**Table of minimum direct gaps for crystals of space group Cm**

We calculated the minimum direct gaps of 11 crystals of space group Cm with PBE, using VASP 6.6.1, and collected the results in the table below. The crystal structures used here had been relaxed beforehand with PBEsol. The mean atomic mass in the table comes straight from the formula, not from the calculations.

```
crystal,minimum direct gap (eV),mean atomic mass (u)
HfSiN2O,3.2,50.12
AlGa3O6,2.8,33.21
Sc3AlInN5,1.5,34.67
AlGaIn3P5,1.2,59.60
Ga3AlAs4,0.7,66.98
Sc3SbTe3Se3,0.7,87.63
Si3Ge,0.7,39.22
AlGaIn3N5,0.4,51.12
Si3Sn2,0.3,64.33
Ge3SnTe4,0.2,105.88
AlGaIn3As5,0.2,81.58
```

For the series AlGaIn3N5 0.4 eV, AlGaIn3P5 1.2 eV, AlGaIn3As5 0.2 eV, going down the group does not move the minimum direct gap consistently up or down. On the whole, the minimum direct gap goes down as the mean atomic mass goes up: where the mean atomic mass is higher, the minimum direct gap is mostly smaller. For Sc3SbTe3Se3 against Si3Sn2 it works the other way: the higher mean atomic mass belongs to Sc3SbTe3Se3 (87.63 u against 64.33 u), but the minimum direct gap of Sc3SbTe3Se3 is larger (0.7 eV against 0.3 eV). With mean atomic masses of 50.12 u and 51.12 u, HfSiN2O and AlGaIn3N5 are almost level, but the minimum direct gap separates them clearly: 3.2 eV against 0.4 eV.